**Calculated elastic constant C11, shear modulus and formation energy of crystals of four elements**

The table lists the elastic constant C11, shear modulus and formation energy of 10 crystals of four elements. All values were calculated with vdW-DF-cx in SIESTA 5.4.2.

| crystal | structure | C11 (GPa) | shear modulus (GPa) | formation energy (eV/atom) |
|---|---|---|---|---|
| Li2TaSbO6 | R3 | 243 | 97.53 | −2.25 |
| Sc2AlGaN4 | P4/mmm | 456 | 158.04 | −1.57 |
| Sc2GaInSe6 | R3 | 100 | 22.00 | −1.11 |
| YPbPTe | P4/mmm | 119 | 36.22 | −0.78 |
| ZnPbSeS | R3m | 99 | 26.55 | −0.64 |
| Sn2PbSe2S | P3m1 | 96 | 31.07 | −0.62 |
| LiHfAlPd | F-43m | 179 | 71.54 | −0.57 |
| SrCdSnH2 | P3m1 | 99 | 28.23 | −0.40 |
| AlCdSbSe | R3m | 84 | 21.05 | −0.38 |
| AlHgSbSe | R3m | 80 | 20.44 | −0.28 |

There is a trend. A higher elastic constant C11 tends to go with a higher shear modulus. The trend has exceptions. One is Sc2GaInSe6. Its elastic constant C11 is 100 GPa, above the 96 GPa of Sn2PbSe2S. But its shear modulus, 22.00 GPa, is lower than the 31.07 GPa of Sn2PbSe2S.

Sc2AlGaN4 has the highest elastic constant C11 in the table, 456 GPa. The lowest elastic constant C11 belongs to AlHgSbSe, with 80 GPa. Split the table in two. The 5 crystals that contain selenium have a mean elastic constant C11 of 92 GPa. The rest have 219 GPa.